**How crystals of space group P2_1/c compare in formation energies**

Using GPAW and r2SCAN, we calculated the formation energies for 13 crystals of space group P2_1/c, and the table shows the results. The mean atomic mass is not a calculated result. It follows directly from each crystal's formula.

```
crystal     formation energy (eV/atom)  mean atomic mass (u)
ZrO2                             -3.77                    41
Na3LuF6                          -3.50                    36
WO3                              -2.33                    58
CaCdC2O6                         -1.96                    27
ZrS2                             -1.79                    52
NaHSO4                           -1.59                    17
ZrSe2                            -1.48                    83
LuScAl2Se6                       -1.34                    75
RbBS3                            -0.87                    38
SrVAs2                           -0.81                    72
PdPtAs4                          -0.47                   100
Pt5Se4                           -0.38                   143
GaIr2Ge                          -0.37                   132
```

Look down the table and a trend appears: crystals whose mean atomic mass is higher usually have a formation energy that is higher. Not every crystal fits. ZrO2 has a mean atomic mass of 41 u and NaHSO4 one of 17 u, so the mean atomic mass of ZrO2 is higher. Yet the formation energy of ZrO2 is lower: -3.77 eV/atom against -1.59 eV/atom. Keep in mind that some of these crystals exist only on paper, and calculations like these cannot show whether all of them can be made.